# The maximum shift of a host atom and defect formation energy of point defects in crystals that contain boron

Using UPET at the PET-OMat-S level, we have calculated the maximum shift of a host atom and defect formation energy of 10 point defects in crystals that contain boron, and the table below sets them side by side.

```
crystal	crystal structure	defect	max. shift of a host atom (Å)	defect formation energy (eV)
GaBN2	P3m1	B vacancy, cell of 35 atoms	0.44	5.609
YNbB4	Pmmm	Nb vacancy, cell of 23 atoms	0.05	4.472
VB2	P6/mmm	C interstitial, cell of 25 atoms	0.18	5.920
Fe3CoB4	Amm2	B vacancy (site 1 of 3), cell of 23 atoms	0.05	1.245
Mg6Zn2BN	P4/mmm	B vacancy, cell of 39 atoms	0.13	-1.543
ZnRuB4	Pmm2	B vacancy (site 2 of 2), cell of 23 atoms	0.44	0.778
AlInB2P4	R3m	P vacancy (next to 1 Al and 3 B), cell of 31 atoms	0.94	3.212
VMoB4	Pmmm	V vacancy, cell of 23 atoms	0.04	1.767
B5AsP2N2	Cm	B vacancy (site 2 of 5), cell of 39 atoms	0.24	0.738
BaAlBO3F2	P-62c	Al vacancy, cell of 47 atoms	0.30	11.761
```

For these crystals, knowing the defect formation energy tells us little about the maximum shift of a host atom, since the two are not clearly related here. The defect formation energy is highest for the Al vacancy in BaAlBO3F2, where it reaches 11.761 eV, and lowest for the B vacancy in Mg6Zn2BN, where it comes to −1.543 eV.

Here the defects are neutral, and any atoms added or removed are exchanged with the pure elements when computing their energies.